For 8 crystals of space group Amm2 that contain ruthenium, the formation energy, volume per atom and density were calculated with PET-OMat-S in UPET, and the results are collected below. Unlike the other columns, the mean atomic mass is not calculated but taken from the chemical formula.

\begin{tabular}{lrrrr}
\hline
crystal & formation energy (eV/atom) & volume per atom (Å³) & mean atomic mass (u) & density (g/cm³) \\
\hline
Zr3Ru2MoSi3 & -0.855 & 16.278 & 72.89 & 7.44 \\
Al3NiCuRu & -0.548 & 12.944 & 50.71 & 6.50 \\
Zr2NbRu3Si3 & -0.836 & 15.668 & 73.65 & 7.80 \\
RhRu11 & -0.003 & 13.785 & 101.22 & 12.19 \\
Al12CuRu & -0.148 & 15.985 & 34.89 & 3.62 \\
TiTaNb2Ru4 & -0.348 & 15.731 & 102.36 & 10.81 \\
CoRu5Si2Ge & -0.199 & 13.443 & 77.01 & 9.51 \\
PtIr3Ru2Si3 & -0.360 & 14.300 & 117.57 & 13.65 \\
\hline
\end{tabular}

Of the crystals in the table, Zr3Ru2MoSi3 has the largest volume per atom, at 16.278 Å³, while Al3NiCuRu has the smallest, at 12.944 Å³. The formation energy does not follow the volume per atom in any clear way here.